# Crystals of space group R-3m that contain oxygen compared by minimum direct gap and elastic constant C12

Below are the minimum direct gap and elastic constant C12 of 10 crystals of space group R-3m that contain oxygen. Each value was computed with HSE06 in the unnamed plane-wave code.

```
crystal    minimum direct gap (eV)  C12 (GPa)
AlGaAu2O4                    2.624        103
InCuO2                       2.647         80
ScAuO2                       2.952         73
CuBiO2                       2.993         70
CuScO2                       3.684         71
AlGaAg2O4                    3.860         91
AlGaCu2O4                    3.908         87
YCuO2                        4.027         66
Ca2AuBrO2                    4.072         47
LaAgO2                       4.291         62
```

- With some exceptions, the crystals with higher elastic constants C12 are those with smaller minimum direct gaps.
- Compare AlGaAg2O4 (elastic constant C12 91 GPa, minimum direct gap 3.860 eV) with ScAuO2 (elastic constant C12 73 GPa, minimum direct gap 2.952 eV). The elastic constant C12 is higher for AlGaAg2O4, but the minimum direct gap is larger, contrary to the tendency.
- A further case is given by AlGaCu2O4, whose elastic constant C12 is 87 GPa and thus higher than that of CuBiO2 (70 GPa). Its minimum direct gap, however, is larger: 3.908 eV for AlGaCu2O4 against 2.993 eV for CuBiO2.
- The minimum direct gap is largest for LaAgO2 (4.291 eV) and smallest for AlGaAu2O4 (2.624 eV).